Band gap and maximum atomic spin moment of crystals that contain manganese

Calculated band gap and maximum atomic spin moment of 9 crystals that contain manganese are given below. Method: MS2. Program: GPAW. All crystal structures come from a prior relaxation with r2SCAN. Mean atomic masses are taken from the formulas, not from the calculations.

```
crystal                    band gap (eV)  mean atomic mass (u)  max. spin moment of an atom (μB)
MnAu2Sn (Heusler)                    0.0                141.90                              4.03
MnPt2Sn (Heusler)                    0.0                140.95                              3.92
MnFe (CsCl type)                     0.0                 55.39                              3.12
MnAg2Sn (Heusler)                    0.0                 97.35                              4.00
MnPd2Sn (Heusler)                    0.0                 96.62                              3.98
Mn2SeSO8 (Amm2)                      1.3                 29.07                              4.46
MnSO4 (Cmcm)                         2.3                 25.17                              4.48
MnZnC2O6 (R-3)                       2.8                 24.03                              4.45
RbMnF3 (cubic perovskite)            3.0                 39.48                              4.45
```

In most cases, the larger the maximum atomic spin moment, the larger the band gap. MnSO4 and RbMnF3 depart from this. The maximum atomic spin moment of MnSO4 is larger (4.48 μB against 4.45 μB), but its band gap is smaller (2.3 eV against 3.0 eV). The 3 crystals that contain oxygen have a mean maximum atomic spin moment of 4.46 μB, the others one of 3.92 μB. Of the crystals listed, MnSO4 has the largest maximum atomic spin moment and MnFe the smallest. The maximum atomic spin moment of Mn2SeSO8 (4.46 μB) is close to that of MnZnC2O6 (4.45 μB). Their band gaps differ clearly: 1.3 eV against 2.8 eV.